Crystals of three elements compared by Young's modulus, longitudinal speed of sound, mean nearest-neighbour distance and Debye temperature

Below are 6 crystals of three elements with their Young's modulus, longitudinal speed of sound, mean nearest-neighbour distance and Debye temperature, all computed at the PBE level using GPAW.

```
crystal          structure  Young's modulus (GPa)  longitudinal speed of sound (km/s)  mean nearest-neighbour distance (Å)  elastic Debye temperature (K)
Rb2SeBr6             Fm-3m                     13                                 2.1                                 2.88                          116.1
CdHgS2               P-4m2                     45                                 3.6                                 2.57                          188.3
CsSrF3    cubic perovskite                     50                                 4.0                                 2.61                          255.6
YScN2                  R3m                     96                                 6.5                                 2.15                          385.4
TaNiSi        half-Heusler                    192                                 5.4                                 2.46                          366.9
TaAlFe2            Heusler                    346                                 6.3                                 2.56                          519.3
```

As the mean nearest-neighbour distance rises, the longitudinal speed of sound mostly drops, though not in every case. Despite a mean nearest-neighbour distance of 2.61 Å, larger than the 2.57 Å of CdHgS2, CsSrF3 has a longitudinal speed of sound of 4.0 km/s, which is higher than the 3.6 km/s of CdHgS2. With almost equal mean nearest-neighbour distances, 2.57 Å for CdHgS2 and 2.56 Å for TaAlFe2, the two still differ clearly in longitudinal speed of sound: 3.6 km/s against 6.3 km/s. The largest mean nearest-neighbour distance in the table belongs to Rb2SeBr6 (2.88 Å), the smallest to YScN2 (2.15 Å).